### Computed values of maximum gap near the Fermi level and maximum atomic spin moment for point defects in crystals that contain tin

I used GPAW 26.7.0 with PBEsol to calculate the maximum gap near the Fermi level and maximum atomic spin moment of 6 point defects in crystals that contain tin. The table collects the results.

```
crystal     crystal structure                               defect  max. gap near the Fermi level (eV)  max. spin moment of an atom (μB)
K4SnTe4                 P-43m                               25% As                               0.488                             0.271
Zn2GeSnO6                  R3         Ge vacancy, cell of 39 atoms                               1.495                             0.221
SnO2                        –                       7.14% P, sheet                               1.655                             0.250
Mg2GeSnO6                  R3  Mg-on-Ge antisite, cell of 40 atoms                               3.190                             0.122
Si2SnO6                    C2           Al-doped, cell of 36 atoms                               3.325                             0.107
RbSn2P3O12                R-3           In-doped, cell of 36 atoms                               3.517                             0.043
```

Of the crystals listed, K4SnTe4 with 25% As has the largest maximum atomic spin moment (0.271 μB) and In-doped RbSn2P3O12 the smallest maximum atomic spin moment (0.043 μB). As a rule, the maximum gap near the Fermi level falls as the maximum atomic spin moment rises in this table, though not in every case. The tendency does not hold for SnO2 with 7.14% P and the Ge vacancy in Zn2GeSnO6. The maximum atomic spin moment of SnO2 with 7.14% P is larger (0.250 μB against 0.221 μB), but its maximum gap near the Fermi level (1.655 eV) is larger than that of the Ge vacancy in Zn2GeSnO6 (1.495 eV).